**Data set: band gap and volume per atom of crystals of space group C222_1**

The data set covers 6 crystals of space group C222_1. Their band gap and volume per atom are computed values, from WC calculations run in SIESTA 5.4.2.

| crystal | band gap (eV) | volume per atom (Å³) |
|---|---|---|
| K4ZnBi2 | 0.4 | 39.452 |
| K4ZnAs2 | 0.9 | 32.693 |
| K4ZnP2 | 1.2 | 30.626 |
| Ga2AgAsSeS | 0.0 | 23.175 |
| Hg3Te2Se | 0.0 | 33.558 |
| K4ZnSb2 | 1.0 | 37.818 |

- K4ZnBi2 has the largest volume per atom of all entries, at 39.452 Å³. At the other end is Ga2AgAsSeS, with 23.175 Å³.
- There is no discernible trend connecting band gap with volume per atom in this set.
- The entries K4ZnP2 30.626 Å³, K4ZnAs2 32.693 Å³, K4ZnSb2 37.818 Å³, K4ZnBi2 39.452 Å³ differ in a single element, taken from successive rows of one group. Going down the group, the volume per atom increases each time.